Ionisation energy, electron affinity and band gap in single layers that contain sulfur

For 20 single layers that contain sulfur, the ionisation energy, electron affinity and band gap given below were calculated with PBE0@PBE, using GPAW. These calculations used structures relaxed in advance with PBE.

```json
[
  {"crystal": "Bi4TeS5", "ionisation energy (eV)": 7.0, "electron affinity (eV)": 4.827, "band gap (eV)": 2.20},
  {"crystal": "Sb4SeS5", "ionisation energy (eV)": 6.5, "electron affinity (eV)": 4.736, "band gap (eV)": 1.73},
  {"crystal": "SnS2", "ionisation energy (eV)": 7.7, "electron affinity (eV)": 4.666, "band gap (eV)": 3.08},
  {"crystal": "Bi4Te3S3", "ionisation energy (eV)": 6.2, "electron affinity (eV)": 4.650, "band gap (eV)": 1.55},
  {"crystal": "Sb4Se5S", "ionisation energy (eV)": 6.0, "electron affinity (eV)": 4.503, "band gap (eV)": 1.52},
  {"crystal": "Zr2Se3S", "ionisation energy (eV)": 6.5, "electron affinity (eV)": 4.411, "band gap (eV)": 2.12},
  {"crystal": "Hf3Se2S4", "ionisation energy (eV)": 6.8, "electron affinity (eV)": 4.366, "band gap (eV)": 2.44},
  {"crystal": "Sb4Te2Se3S", "ionisation energy (eV)": 5.7, "electron affinity (eV)": 4.287, "band gap (eV)": 1.39},
  {"crystal": "Hf3TeSe2S3", "ionisation energy (eV)": 6.4, "electron affinity (eV)": 4.239, "band gap (eV)": 2.21},
  {"crystal": "Hf3TeS5", "ionisation energy (eV)": 6.6, "electron affinity (eV)": 4.230, "band gap (eV)": 2.42},
  {"crystal": "Hf3TeSe4S", "ionisation energy (eV)": 6.1, "electron affinity (eV)": 4.207, "band gap (eV)": 1.89},
  {"crystal": "HfPt2S6", "ionisation energy (eV)": 7.2, "electron affinity (eV)": 4.106, "band gap (eV)": 3.09},
  {"crystal": "As2S3", "ionisation energy (eV)": 6.4, "electron affinity (eV)": 3.998, "band gap (eV)": 2.39},
  {"crystal": "Ga2In4Se3S3", "ionisation energy (eV)": 6.9, "electron affinity (eV)": 3.975, "band gap (eV)": 2.92},
  {"crystal": "Sb4Te5S", "ionisation energy (eV)": 5.6, "electron affinity (eV)": 3.722, "band gap (eV)": 1.88},
  {"crystal": "MoS2", "ionisation energy (eV)": 6.5, "electron affinity (eV)": 3.624, "band gap (eV)": 2.83},
  {"crystal": "Ga3Se2S", "ionisation energy (eV)": 6.8, "electron affinity (eV)": 3.349, "band gap (eV)": 3.45},
  {"crystal": "Al2GaSe2S", "ionisation energy (eV)": 6.8, "electron affinity (eV)": 3.281, "band gap (eV)": 3.52},
  {"crystal": "AlGa2Se2S", "ionisation energy (eV)": 6.8, "electron affinity (eV)": 3.177, "band gap (eV)": 3.64},
  {"crystal": "Ge4TeS3", "ionisation energy (eV)": 5.1, "electron affinity (eV)": 2.740, "band gap (eV)": 2.38}
]
```

- Crystals with a higher ionisation energy generally have a larger band gap as well.
- Bi4TeS5 and MoS2 are one exception. Bi4TeS5 has the higher ionisation energy of the two, 7.0 eV compared with 6.5 eV, while its band gap, 2.20 eV, is smaller than that of MoS2, 2.83 eV.
- The mean ionisation energy is 6.0 eV for the 4 crystals that contain antimony and 6.6 eV for the rest.